We look at the transverse speed of sound, elastic constant C33 and bulk modulus of 14 crystals of space group P-3m1 that contain oxygen. The numbers are calculated, not measured. The method is MACE-MPA-0, and the program is MACE. The mean atomic mass follows from the formula, not from the calculations.

```
crystal     transverse speed of sound (km/s)  C33 (GPa)  bulk modulus (GPa)  mean atomic mass (u)
AlGaAg2O4                               3.08      439.3              147.74                    47
Ba3HfTi2O9                              3.84      302.4              163.49                    55
ScAl2BiO6                               3.51      288.7              164.76                    40
Sr3HfTi2O9                              4.15      281.7              167.15                    45
BaSr2Hf3O9                              3.57      275.0              162.06                    66
AlGa2InO6                               3.53      273.3              175.26                    38
ReMo2O9                                 4.48      266.5              193.24                    44
YScAl2O6                                4.54      263.7              173.57                    28
LaTiAl2O6                               3.41      242.0              153.21                    34
YGa2InO6                                3.43      235.4              161.53                    44
Ga2InBiO6                               2.88      225.4              153.51                    56
ScIn3O6                                 2.91      197.3              147.01                    49
Ba3Nb2PbO9                              2.67      128.8               93.96                    63
Ba3Nb2SnO9                              2.55       99.1               87.13                    57
```

ReMo2O9 has the highest bulk modulus here, 193.24 GPa. Ba3Nb2SnO9 has the lowest, 87.13 GPa. Crystals with a higher bulk modulus mostly have a higher transverse speed of sound as well. This is a tendency, not a strict rule. ScAl2BiO6 and BaSr2Hf3O9 do not fit the tendency. ScAl2BiO6 has a higher bulk modulus (164.76 GPa, against 162.06 GPa for BaSr2Hf3O9). Its transverse speed of sound is lower all the same (3.51 km/s, against 3.57 km/s). AlGa2InO6 and YScAl2O6 are a useful pair. They share nearly the same bulk modulus (175.26 GPa and 173.57 GPa). Yet their transverse speed of sound is clearly different (3.53 km/s and 4.54 km/s).